For 9 crystals that contain titanium, the bulk modulus and transverse speed of sound were calculated with SevenNet-0. The calculations were run in SevenNet, and the results are collected in the table below.

```json
[
  {"crystal": "TiCo2Sn", "structure": "Heusler", "bulk modulus (GPa)": 164, "transverse speed of sound (km/s)": 1.34},
  {"crystal": "TiNbRhMo", "structure": "F-43m", "bulk modulus (GPa)": 208, "transverse speed of sound (km/s)": 1.78},
  {"crystal": "Ti2AlCu", "structure": "P3m1", "bulk modulus (GPa)": 111, "transverse speed of sound (km/s)": 1.90},
  {"crystal": "TiTaCo2Rh2Ru2", "structure": "Pmmm", "bulk modulus (GPa)": 236, "transverse speed of sound (km/s)": 2.19},
  {"crystal": "TiGe2O6", "structure": "C2", "bulk modulus (GPa)": 21, "transverse speed of sound (km/s)": 2.25},
  {"crystal": "TiVO4", "structure": "Cmcm", "bulk modulus (GPa)": 79, "transverse speed of sound (km/s)": 2.83},
  {"crystal": "Y4TiNi3O12", "structure": "P-1", "bulk modulus (GPa)": 135, "transverse speed of sound (km/s)": 3.10},
  {"crystal": "TiNbN2", "structure": "P-6m2", "bulk modulus (GPa)": 320, "transverse speed of sound (km/s)": 4.61},
  {"crystal": "TiGeO4", "structure": "Cmmm", "bulk modulus (GPa)": 191, "transverse speed of sound (km/s)": 4.62}
]
```

The bulk modulus ranges from 21 GPa for TiGe2O6 to 320 GPa for TiNbN2. In this table, the bulk modulus and the transverse speed of sound show no clear relation.

Whether each of these crystals can actually be made is not shown by such calculations. Some are known only on paper.